The densities of states near the Fermi level of crystals of space group P3m1

Using GPAW 26.7.0 and LDA, we determined the densities of states near the Fermi level of 7 crystals of space group P3m1. The table summarizes these results. The structures used here were not relaxed with the same method. They had been relaxed with rev-vdW-DF2 first. A note on the mass column. No calculation is needed for it. It comes from the chemical formula alone.

| crystal | DOS within 0.2 eV of the Fermi level (states/eV per atom) | mean atomic mass (u) |
|---|---|---|
| NbMoTeSe3 | 0.50 | 92.2 |
| CoSO | 0.98 | 35.7 |
| GaGe2BiSe5 | 0.30 | 91.0 |
| SiPb3C2 | 0.31 | 112.3 |
| ZrSi2SnC2 | 0.36 | 48.4 |
| GePb5C4 | 0.22 | 115.7 |
| AlInB2N4 | 0.06 | 27.4 |

For CoSO the density of states near the Fermi level is 0.98 states/eV per atom. No crystal in the table goes above that. For AlInB2N4 it is 0.06 states/eV per atom, and none goes below. Now compare density of states near the Fermi level and mean atomic mass. In this table there is no clear relation between them.